The table lists the shear modulus, density and longitudinal speed of sound of 6 crystals that contain niobium. We calculate all values with PBEsol in VASP.

| crystal | shear modulus (GPa) | density (g/cm³) | longitudinal speed of sound (km/s) |
|---|---|---|---|
| NbMo2B6 (R-3m) | 168.5 | 7.3 | 8.5 |
| NbAlRh2 (P4/mmm) | 114.9 | 9.5 | 6.4 |
| Nb3Rh (Pm-3n) | 92.8 | 9.5 | 6.0 |
| NbW4 (I4/mmm) | 139.9 | 17.2 | 5.3 |
| NbV2W (Heusler) | 42.1 | 10.7 | 5.1 |
| TaNbSb2 (Imm2) | 63.4 | 10.4 | 4.7 |

NbW4 has the highest density in the table (17.2 g/cm³), and NbMo2B6 has the lowest density (7.3 g/cm³). Most crystals follow one pattern here: the higher the density, the lower the longitudinal speed of sound. The trend breaks for NbW4 and TaNbSb2. Although the density of NbW4 is higher (17.2 g/cm³, compared with 10.4 g/cm³ for TaNbSb2), the longitudinal speed of sound of NbW4 is higher (5.3 km/s, compared with 4.7 km/s).